## Results for point defects in crystals that contain cadmium: change in volume per atom and distance to the site's neighbours

For 15 point defects in crystals that contain cadmium, the change in volume per atom and distance to the site's neighbours were computed at the PET-OMat-S level with UPET. The table gives the results.

```
crystal      crystal structure                      defect  change in volume (%)  mean distance to neighbours (Å)
Cd2HgTe2S                 P3m1  Br-doped, cell of 24 atoms                 0.690                             3.05
Mg3Cd3Te5Se               P3m1  Sb-doped, cell of 36 atoms                 1.746                             3.03
Cd3SeS2                  I-4m2  Br-doped, cell of 30 atoms                 1.263                             2.91
MgCdSeS                    R3m  Br-doped, cell of 28 atoms                 2.486                             2.89
Ca2CdHgS4                 P3m1                       25% P                 1.117                             2.72
CdGeAs2                  I-42d  Sb-doped, cell of 40 atoms                 1.565                             2.67
ZnCdSeS                   P3m1  In-doped, cell of 36 atoms                 1.994                             2.66
MgCd2Se3                  P3m1   S-doped, cell of 24 atoms                -1.126                             2.59
ZnCd2S3                   P3m1  Hg-doped, cell of 24 atoms                 0.234                             2.57
Zn3Cd2Se2S3                R3m  As-doped, cell of 30 atoms                 1.456                             2.43
CaCdF4                  P4/mmm   Y-doped, cell of 24 atoms                 3.419                             2.29
MgZn2CdO4                  R3m  Sn-doped, cell of 32 atoms                 0.462                             2.20
MgZnCdO3                    Cm  In-doped, cell of 36 atoms                 2.009                             2.10
CdGeO3                    R-3c  Ga-doped, cell of 40 atoms                 0.698                             2.02
CdCN2                     R-3m   B-doped, cell of 64 atoms                 0.292                             1.34
```

Of all entries, Br-doped Cd2HgTe2S has the largest distance to the site's neighbours, 3.05 Å, and B-doped CdCN2 the smallest, 1.34 Å. We find no clear link between the distance to the site's neighbours and the change in volume per atom for this set of crystals. The mean distance to the site's neighbours is 2.11 Å for the 3 crystals that contain oxygen and 2.60 Å for the remaining ones.